The table below gives the density, bulk modulus and volume per atom of 14 crystals of space group Pm, all calculated with SevenNet-l3i5 in SevenNet 0.13.0.

| crystal | density (g/cm³) | bulk modulus (GPa) | volume per atom (Å³) |
|---|---|---|---|
| Al2GaInSb2As2 | 4.65 | 51.72 | 28.23 |
| Be2Si2As3P | 3.65 | 78.72 | 18.75 |
| Li4Ta3NbGe4O20 | 5.22 | 98.67 | 12.67 |
| HfTiV2O8 | 3.53 | 99.21 | 17.87 |
| MgZn2CdO4 | 5.12 | 114.04 | 13.44 |
| ZrHf2Ti3H6 | 7.22 | 128.47 | 11.46 |
| MnFe3Co4P4 | 7.36 | 143.74 | 10.95 |
| Mg2Sc2AlGaO8 | 3.80 | 155.02 | 11.33 |
| Cu4AgIr | 11.46 | 159.99 | 13.38 |
| PdRu3Si2Ge2 | 8.59 | 169.83 | 14.77 |
| V2NiPt5Si8 | 9.79 | 178.81 | 14.42 |
| ZrVW2Si4 | 8.78 | 193.80 | 14.71 |
| Al2RhRu | 7.94 | 197.35 | 13.49 |
| CrCoNi2B4 | 6.87 | 260.69 | 8.21 |

The bulk modulus is highest for CrCoNi2B4 (260.69 GPa) and lowest for Al2GaInSb2As2 (51.72 GPa). In most cases, the crystal with the higher bulk modulus also has the higher density. CrCoNi2B4 and Cu4AgIr go against this. The bulk modulus of CrCoNi2B4 is higher (260.69 GPa against 159.99 GPa), but its density is lower (6.87 g/cm³ against 11.46 g/cm³). A further exception is HfTiV2O8 compared with Al2GaInSb2As2. HfTiV2O8 has the higher bulk modulus (99.21 GPa versus 51.72 GPa), while its density of 3.53 g/cm³ is lower than that of Al2GaInSb2As2, which is 4.65 g/cm³.